The values in this table are calculated volume per atom, Poisson's ratio, bulk modulus and longitudinal speed of sound for 14 crystals of space group Fm-3m, obtained with MACE-MPA-0 as implemented in MACE.

| crystal | volume per atom (Å³) | Poisson's ratio | bulk modulus (GPa) | longitudinal speed of sound (km/s) |
|---|---|---|---|---|
| Co8CN | 10.08 | 0.28 | 200.3 | 6.455 |
| Co21Ni2B6 | 9.79 | 0.31 | 228.3 | 6.561 |
| Ba2TaAsO6 | 14.70 | 0.31 | 140.5 | 5.594 |
| TaCo6W | 11.92 | 0.27 | 237.0 | 5.709 |
| Ba2TaGaO6 | 13.56 | 0.27 | 145.7 | 5.734 |
| Cs2PtH6 | 20.05 | 0.31 | 18.0 | 2.579 |
| Ba2NbFeO6 | 13.89 | 0.30 | 144.9 | 6.161 |
| K2TaNbO6 | 13.22 | 0.24 | 166.8 | 7.421 |
| La2AlRuO6 | 11.86 | 0.36 | 192.0 | 6.229 |
| FeCu7 | 12.12 | 0.35 | 132.6 | 4.744 |
| CsLaTa2O6 | 13.79 | 0.34 | 179.2 | 5.484 |
| Li6FeCl8 | 18.54 | 0.27 | 32.1 | 4.935 |
| BaSrGe2O6 | 12.04 | 0.22 | 162.4 | 6.953 |
| Ba2SnPbO6 | 15.52 | 0.26 | 120.0 | 5.306 |

Across the table, the volume per atom tends to be smaller in crystals whose bulk modulus is higher. Compare CsLaTa2O6 and FeCu7: the bulk modulus is 179.2 GPa for CsLaTa2O6 and 132.6 GPa for FeCu7, while the volume per atom is 13.79 Å³ and 12.12 Å³. So the crystal with the higher bulk modulus here has the larger volume per atom. At 237.0 GPa, the bulk modulus of TaCo6W is the highest in the table. The lowest is that of Cs2PtH6, at 18.0 GPa. Of the crystals, 3 contain cobalt. Their mean bulk modulus is 221.9 GPa, compared with 130.4 GPa for the remainder. Whether each of these crystals can be made is not shown by such calculations. Some exist only on paper.